We calculate the outward shift of the neighbours and defect formation energy of 11 point defects in crystals that contain tin with LDA in SIESTA, and the following table reports the results.

```
crystal    crystal structure                                                 defect  mean outward shift of neighbours (Å)  defect formation energy (eV)
Ge2SnS3                 P3m1             Ge vacancy (site 1 of 2), cell of 23 atoms                                  0.09                           0.7
SnBiSbTe4                R3m            Te vacancy (next to 3 Sb), cell of 27 atoms                                 -0.14                           1.8
TaSnS4                  P2/m                           Ta vacancy, cell of 23 atoms                                  0.22                           4.9
Mg6SnAs                 Amm2  Mg vacancy (next to 2 As and 10 Mg), cell of 31 atoms                                 -0.18                           0.2
HfSnO4                  Cmmm                    Sn-on-Hf antisite, cell of 24 atoms                                  0.02                           6.3
SnO2                P4_2/mnm                           Sn vacancy, cell of 23 atoms                                  0.04                           6.8
Si3SnO8                 Cmmm    O vacancy (next to 2 Si and 1 Sn), cell of 23 atoms                                 -0.10                           5.2
Na4SnO3                   Cc             Na vacancy (site 4 of 4), cell of 31 atoms                                  0.25                           2.4
Si7Sn                  P-43m     Sn-on-Si antisite (next to 4 Si), cell of 32 atoms                                  0.18                          -0.2
SiSn3O8                 Cmmm             O vacancy (next to 3 Sn), cell of 23 atoms                                 -0.12                           4.4
TiSnSeS3                P3m1                     S-on-Sn antisite, cell of 24 atoms                                 -0.11                           1.9
```

The defect formation energy does not follow the outward shift of the neighbours in any evident way here. Among these crystals, the Na vacancy in Na4SnO3 has the largest outward shift of the neighbours, 0.25 Å, and the Mg vacancy in Mg6SnAs the smallest, -0.18 Å.

Each defect is neutral, and its energy counts atoms as exchanged with the pure elements.